Crystals of space group P2_1/c: transverse speed of sound and bulk modulus

Below are the transverse speed of sound and bulk modulus for 10 crystals of space group P2_1/c, calculated with PET-OMat-S as implemented in UPET 0.3.1.

```
crystal  transverse speed of sound (km/s)  bulk modulus (GPa)
BaPbS2                                1.7                27.8
CrSe2O6                               2.4                30.2
SrVAs2                                1.4                36.9
MgAs4                                 2.4                43.4
MgNiTe4                               1.9                51.0
ZnCuS4                                2.4                70.3
NiPtAs4                               2.6               125.5
TiO2                                  4.3               143.9
RuOsP4                                4.1               195.9
HfO2                                  3.1               208.1
```

HfO2 has the highest bulk modulus in the table at 208.1 GPa, while BaPbS2 has the lowest at 27.8 GPa. There is a general tendency for the transverse speed of sound to be higher where the bulk modulus is higher, with some exceptions. This does not hold for MgNiTe4 and CrSe2O6: the bulk modulus of MgNiTe4 is higher (51.0 GPa compared with 30.2 GPa), but its transverse speed of sound is lower, 1.9 km/s against 2.4 km/s.